Calculated change in volume per atom and substitution energy for 8 gallium-doped crystals follow. Method: LDA, program: CP2K.

| crystal | crystal structure | defect | change in volume (%) | substitution energy (eV) |
|---|---|---|---|---|
| GeSb2Te4 | R-3m | Ga-doped, cell of 28 atoms | -0.33 | -0.34 |
| Si3Sn | P3m1 | Ga-doped, cell of 36 atoms | -1.36 | -0.29 |
| Ge7Sn | Cm | Ga-doped, cell of 32 atoms | -1.71 | -0.24 |
| GeBi2Te4 | R-3m | Ga-doped, cell of 28 atoms | -0.66 | -0.15 |
| Al2SbAs | C222 | Ga-doped, cell of 24 atoms | -0.08 | 0.24 |
| SiGe5 | C2/m | Ga-doped, cell of 24 atoms | 0.17 | 0.24 |
| ZnInAsSe | R3m | Ga-doped, cell of 28 atoms | 1.34 | 0.91 |
| TiO2 | P4_2/mnm | Ga-doped, +1.2% biaxial strain in the (001) plane, cell of 24 atoms | 0.20 | 5.77 |

Crystals with a higher substitution energy mostly have a larger change in volume per atom as well. Compare Ga-doped Ge7Sn and Ga-doped GeSb2Te4: substitution energy is -0.24 eV and -0.34 eV, change in volume per atom is -1.71 % and -0.33 %. So Ga-doped Ge7Sn has the higher substitution energy but the smaller change in volume per atom. Substitution energy ranges from -0.34 eV for Ga-doped GeSb2Te4 to 5.77 eV for Ga-doped TiO2. For the 4 crystals that contain germanium, the mean substitution energy comes to -0.12 eV. The other crystals give 1.66 eV. The defects are treated as neutral, with energies for atom exchange against the pure elements.